**Crystals that contain oxygen: band gap and mean nearest-neighbour distance**

Below are LDA values of band gap and mean nearest-neighbour distance for 15 crystals that contain oxygen, obtained with VASP.

| crystal | structure | band gap (eV) | mean nearest-neighbour distance (Å) |
|---|---|---|---|
| Sc2AsO | R-3m | 0.0 | 2.3760 |
| TaPb2BiO6 | Fm-3m | 0.3 | 2.1969 |
| ScSn2BiO6 | P4/mmm | 0.0 | 2.1650 |
| ScTaPb2O6 | P4/mmm | 1.9 | 2.1232 |
| SrHf2PbO6 | Amm2 | 3.6 | 2.1101 |
| Sr3ZrHfTiO9 | Amm2 | 2.6 | 2.1010 |
| NaCrO2 | R-3m | 0.7 | 2.0668 |
| Sr2ZnWO6 | P2_1/c | 2.9 | 2.0431 |
| CdCuO2 | P3m1 | 0.0 | 1.9784 |
| NbWO4 | I-4m2 | 0.0 | 1.9779 |
| Li2MnO3 | C2/m | 1.5 | 1.9145 |
| HfVO4 | Pmc2_1 | 0.0 | 1.8547 |
| V2AlO4 | spinel | 0.0 | 1.8162 |
| Cr2MoO9 | P4/mmm | 0.0 | 1.7990 |
| Li2Ge2O5 | Ccc2 | 3.4 | 1.7630 |

Averaged over the 3 crystals that contain strontium, the band gap is 3.0 eV. The remaining crystals average 0.7 eV. Sorting by band gap reveals no consistent pattern in the mean nearest-neighbour distance.